# Crystals of space group P-3m1 that contain oxygen: refractive index and maximum zone-centre phonon frequency without LO shift

Below are 12 crystals of space group P-3m1 that contain oxygen with their refractive index and maximum zone-centre phonon frequency without LO shift. All values come from PBEsol calculations run in VASP.

```
crystal      long-wavelength refractive index  max. phonon at Γ, no LO shift (cm⁻¹)
LaLuO3                                  2.153                                 544.1
Mg2SiO4                                 1.690                                 962.3
LaYO3                                   2.172                                 543.8
Ca2CdO3                                 2.100                                 489.6
K3NaS2O8                                1.540                                1159.3
Lu2SO2                                  2.329                                 478.5
AlGa2InO6                               2.032                                 676.6
BaLi2MgP2O8                             1.702                                1064.1
CsInMo2O8                               1.724                                 964.1
As2O3                                   3.342                                 481.7
ScAl2InO6                               2.007                                 774.2
Sc2O3                                   2.279                                 558.4
```

Crystals with a higher refractive index mostly have a lower maximum zone-centre phonon frequency without LO shift. Sc2O3 goes against this tendency. Its refractive index is higher than that of Ca2CdO3 (2.279 against 2.100), yet its maximum zone-centre phonon frequency without LO shift is higher (558.4 cm⁻¹ against 489.6 cm⁻¹). As2O3 has the highest refractive index, at 3.342. K3NaS2O8 has the lowest, at 1.540. Not every crystal listed here is known to be possible to make, and some exist only as calculations.